Defect formation energy and density of states near the Fermi level for a set of point defects in crystals that contain germanium

PBE calculations in GPAW 26.7.0 give the defect formation energy and density of states near the Fermi level of the 13 point defects in crystals that contain germanium listed here.

```
crystal	crystal structure	defect	defect formation energy (eV)	DOS within 0.4 eV of the Fermi level (states/eV per atom)
Na2Al2SiGe	P4mm	Na vacancy (next to 4 Al, 1 Ge, 4 Na and 4 Si), cell of 23 atoms	0.84	0.178
MoSiGe	I4mm	Ge-on-Si antisite, cell of 27 atoms	0.47	0.199
Si3Ge	R-3	Ge vacancy, cell of 31 atoms	1.73	0.203
WSiGe	I4mm	Si-on-Ge antisite, cell of 27 atoms	-0.62	0.208
Si2GeC	R3m	Si-on-Ge antisite, cell of 28 atoms	-0.37	0.211
SiGe4Sn3	P3m1	Ge vacancy (site 2 of 4), cell of 31 atoms	1.45	0.216
ZrHfGe2S2	P4mm	Hf vacancy, cell of 23 atoms	2.97	0.219
W3MoSi7Ge	Amm2	Si vacancy (next to 1 Mo, 5 Si and 4 W), cell of 23 atoms	2.67	0.340
Ta5Ge3	I4/mcm	Ta vacancy (4-fold site), cell of 31 atoms	1.37	0.393
MoGe2	Pnma	Ge vacancy (10-fold site), cell of 23 atoms	3.03	0.458
Ti2Si3Ge	C2	Si vacancy (next to 5 Si and 5 Ti), cell of 35 atoms	2.36	0.463
Y10Si3Ge3	P-62m	Y interstitial, cell of 33 atoms	3.21	0.782
Ti5Ge3	P6_3/mcm	Ti interstitial, cell of 33 atoms	2.37	0.791
```

The density of states near the Fermi level ranges from 0.178 states/eV per atom for the Na vacancy in Na2Al2SiGe to 0.791 states/eV per atom for the Ti interstitial in Ti5Ge3. A higher defect formation energy tends to go with a higher density of states near the Fermi level. Exceptions exist. For the Na vacancy in Na2Al2SiGe, the defect formation energy is 0.84 eV and the density of states near the Fermi level 0.178 states/eV per atom, for the Si-on-Ge antisite in WSiGe they are −0.62 eV and 0.208 states/eV per atom, so the defect formation energy of the Na vacancy in Na2Al2SiGe is higher while its density of states near the Fermi level is lower. Similar defect formation energy does not mean similar density of states near the Fermi level: the Si vacancy in Ti2Si3Ge and the Ti interstitial in Ti5Ge3 have 2.36 eV and 2.37 eV, but 0.463 states/eV per atom and 0.791 states/eV per atom. All defects are neutral. Their energies assume that atoms are exchanged with the pure elements.